### Results for crystals that contain technetium: elastic constant C12 and maximum zone-centre phonon frequency without LO shift

The table lists the elastic constant C12 and maximum zone-centre phonon frequency without LO shift of 6 crystals that contain technetium, which we calculate with PBEsol in VASP.

```
crystal           C12 (GPa)  max. phonon at Γ, no LO shift (cm⁻¹)
KTcO4 (I4_1/a)        16.25                                 921.6
RbTcO4 (I4_1/a)       16.42                                 922.7
TlTcO4 (I4_1/a)       22.38                                 902.5
AgTcO4 (I4_1/a)       29.78                                 866.1
TiTc (CsCl type)     141.69                                 274.3
TcSi (P2_13)         194.07                                 439.3
```

The elastic constant C12 and the maximum zone-centre phonon frequency without LO shift tend to run in opposite directions: where the elastic constant C12 is higher, the maximum zone-centre phonon frequency without LO shift is usually lower. RbTcO4 departs from this tendency. Its elastic constant C12 is higher than that of KTcO4 (16.42 GPa against 16.25 GPa), but its maximum zone-centre phonon frequency without LO shift is higher (922.7 cm⁻¹ against 921.6 cm⁻¹). The elastic constant C12 spans from 16.25 GPa for KTcO4 to 194.07 GPa for TcSi.